## The density and mean nearest-neighbour distance of crystals that contain nitrogen

Calculations with SevenNet at the SevenNet-l3i5 level furnish the density and mean nearest-neighbour distance of the 14 crystals that contain nitrogen collected in the following table. The mean atomic mass depends only on the formula and is therefore not a calculated quantity.

```
crystal	structure	density (g/cm³)	mean nearest-neighbour distance (Å)	mean atomic mass (u)
Si3Ge3N8	Pm	4.23	1.7732	30
Ti2CN	R-3m	5.11	2.1424	30
Ti2Cr2MoN5	R3m	6.46	2.0744	37
Ge3Sn3N8	P-6	5.47	1.9147	49
Sc6In2CN	Fm-3m	4.74	2.4270	53
Zr3NbN4	Pm-3m	7.34	2.2865	53
Ga2AsN	Pmn2_1	5.61	2.0947	57
TaNb3N4	P-6m2	9.81	2.2208	64
TaMoCN	P3m1	11.36	2.1930	76
HfW2MoN4	P-6m2	13.61	2.2071	87
In3SbAsN	P3m1	5.80	2.4754	93
HfTaCN	P3m1	13.75	2.2525	96
HfWN2	P4/mmm	14.54	2.2261	98
Ta3WN4	Imm2	15.04	2.2101	98
```

- Of the crystals in the table, Ta3WN4 has the highest density, at 15.04 g/cm³, and Si3Ge3N8 the lowest, at 4.23 g/cm³.
- Taken as a whole, the table shows the mean atomic mass increasing with the density, albeit not in every case.
- Compare TaNb3N4 with In3SbAsN: the density is higher for TaNb3N4 (9.81 g/cm³, against 5.80 g/cm³), whereas the mean atomic mass is lower (64 u, against 93 u).
- With a volume per atom of 26.5 Å³, against 10.9 Å³ for TaNb3N4, In3SbAsN is the less dense crystal, and this difference accounts for the result despite the heavier atoms of In3SbAsN.
- Those crystals that contain tungsten, 3 in number, average 14.40 g/cm³ in density, whereas the rest average 7.24 g/cm³.